For each of 10 point defects in crystals that contain oxygen the table gives distance to the site's neighbours and change in volume per atom from PET-OMAD-S+D3(BJ) calculations run in UPET 0.3.1.

```
crystal      crystal structure                      defect  mean distance to neighbours (Å)  change in volume (%)
SrTiO3        cubic perovskite  Si-doped, cell of 40 atoms                           1.8277                -2.195
ZnIn2O4                 spinel                    12.5% Ge                           1.9541                -2.047
ZrHfO4                    Cmmm                      25% Ga                           2.0138                -2.041
KBi2SbO6                    R3  As-doped, cell of 40 atoms                           1.8934                -1.511
KNaTa2O6                P4/mmm  Nb-doped, cell of 30 atoms                           1.9744                 0.022
SiGe3O8                   Pmmm  Ga-doped, cell of 48 atoms                           1.9149                 0.548
Ca3SiO                    Imma                     12.5% N                           2.2823                 0.601
CaMg3O8                    R-3  Na-doped, cell of 48 atoms                           2.2345                 1.138
Bi2S2O                  P4/nmm                    12.5% Te                           2.9471                 4.757
TiSi2GeN4O2                 P1                      25% Cl                           2.2645                 6.475
```

A larger distance to the site's neighbours generally goes with a larger change in volume per atom here, though not in every case. Not every pair fits. Although the distance to the site's neighbours of ZrHfO4 with 25% Ga is larger than that of Ga-doped SiGe3O8 (2.0138 Å, 1.9149 Å), its change in volume per atom, -2.041 %, is smaller than the 0.548 % of Ga-doped SiGe3O8. Although Na-doped CaMg3O8 and TiSi2GeN4O2 with 25% Cl almost match in distance to the site's neighbours, at 2.2345 Å and 2.2645 Å, their changes in volume per atom differ clearly, at 1.138 % and 6.475 %. Bi2S2O with 12.5% Te has the largest distance to the site's neighbours in the table (2.9471 Å), and Si-doped SrTiO3 has the smallest distance to the site's neighbours (1.8277 Å).